## Crystals of space group Immm that contain molybdenum compared by lattice parameter c and lattice parameter b

For 9 crystals of space group Immm that contain molybdenum, the lattice parameter c and lattice parameter b given here were calculated with EAM, using LAMMPS 22 Jul 2025.

| crystal | c (Å) | b (Å) |
|---|---|---|
| Pt2Mo | 8.315 | 4.05 |
| Ag2Mo | 8.688 | 4.26 |
| CoMo3 | 8.815 | 4.42 |
| WMo3 | 8.931 | 4.47 |
| W3Mo | 8.958 | 4.48 |
| TaMo3 | 9.004 | 4.50 |
| TiMo3 | 9.007 | 4.51 |
| AlMo3 | 9.090 | 4.55 |
| Ta2WMo | 9.134 | 4.55 |

The lattice parameter c ranges from 8.315 Å for Pt2Mo to 9.134 Å for Ta2WMo. A tendency can be seen for the lattice parameter b to be larger in those crystals whose lattice parameter c is larger.